Surface energy, work function and density of states near the Fermi level of films with (001) faces

This table covers 12 films with (001) faces. Their surface energy, work function and density of states near the Fermi level were calculated with r2SCAN using VASP.

```json
[
  {"crystal": "TiCu2(001)", "crystal structure": "Cmcm", "film": "8.7 Å", "surface energy (J/m²)": 1.765, "work function (eV)": 4.61, "DOS within 0.2 eV of the Fermi level (states/eV per atom)": 0.62},
  {"crystal": "Ta2NbSi6(001)", "crystal structure": "C222", "film": "13.1 Å", "surface energy (J/m²)": 2.548, "work function (eV)": 4.19, "DOS within 0.2 eV of the Fermi level (states/eV per atom)": 0.61},
  {"crystal": "CaBi2(001)", "crystal structure": "Cmcm", "film": "9.0 Å", "surface energy (J/m²)": 0.477, "work function (eV)": 3.72, "DOS within 0.2 eV of the Fermi level (states/eV per atom)": 0.48},
  {"crystal": "V4Pd5(001)", "crystal structure": "I4/mmm", "film": "7.4 Å", "surface energy (J/m²)": 1.974, "work function (eV)": 4.34, "DOS within 0.2 eV of the Fermi level (states/eV per atom)": 0.87},
  {"crystal": "IrW(001)", "crystal structure": "Pmma", "film": "14.4 Å", "surface energy (J/m²)": 2.653, "work function (eV)": 5.15, "DOS within 0.2 eV of the Fermi level (states/eV per atom)": 0.78},
  {"crystal": "Pt2Mo(001)", "crystal structure": "Immm", "film": "16.5 Å", "surface energy (J/m²)": 2.459, "work function (eV)": 5.48, "DOS within 0.2 eV of the Fermi level (states/eV per atom)": 0.77},
  {"crystal": "Zr2TaC2N(001)", "crystal structure": "I4/mmm", "film": "13.7 Å", "surface energy (J/m²)": 1.777, "work function (eV)": 2.88, "DOS within 0.2 eV of the Fermi level (states/eV per atom)": 0.33},
  {"crystal": "Co2MoB4(001)", "crystal structure": "Immm", "film": "6.2 Å", "surface energy (J/m²)": 2.591, "work function (eV)": 5.11, "DOS within 0.2 eV of the Fermi level (states/eV per atom)": 0.58},
  {"crystal": "ZrC(001)", "crystal structure": "rock salt", "film": "11.7 Å", "surface energy (J/m²)": 1.716, "work function (eV)": 4.07, "DOS within 0.2 eV of the Fermi level (states/eV per atom)": 0.14},
  {"crystal": "ThPd(001)", "crystal structure": "Pnma", "film": "11.6 Å", "surface energy (J/m²)": 1.453, "work function (eV)": 2.99, "DOS within 0.2 eV of the Fermi level (states/eV per atom)": 1.00},
  {"crystal": "ZrTa2C3(001)", "crystal structure": "I4/mmm", "film": "20.3 Å", "surface energy (J/m²)": 1.745, "work function (eV)": 3.62, "DOS within 0.2 eV of the Fermi level (states/eV per atom)": 0.33},
  {"crystal": "NiRuSiGe(001)", "crystal structure": "P2_1", "film": "9.3 Å", "surface energy (J/m²)": 1.849, "work function (eV)": 4.47, "DOS within 0.2 eV of the Fermi level (states/eV per atom)": 0.41}
]
```

In this set the work function is largest for Pt2Mo(001) (5.48 eV) and smallest for Zr2TaC2N(001) (2.88 eV). A larger work function goes, on the whole, with a higher surface energy. Against the trend, TiCu2(001) combines a larger work function than Ta2NbSi6(001) (4.61 eV versus 4.19 eV) with a lower surface energy (1.765 J/m² versus 2.548 J/m²). Another exception is formed by CaBi2(001) and Zr2TaC2N(001), since CaBi2(001) combines the larger work function (3.72 eV, versus 2.88 eV for Zr2TaC2N(001)) with a surface energy that is lower (0.477 J/m², versus 1.777 J/m²). The 3 crystals that contain zirconium have a mean work function of 3.52 eV. The others average 4.45 eV.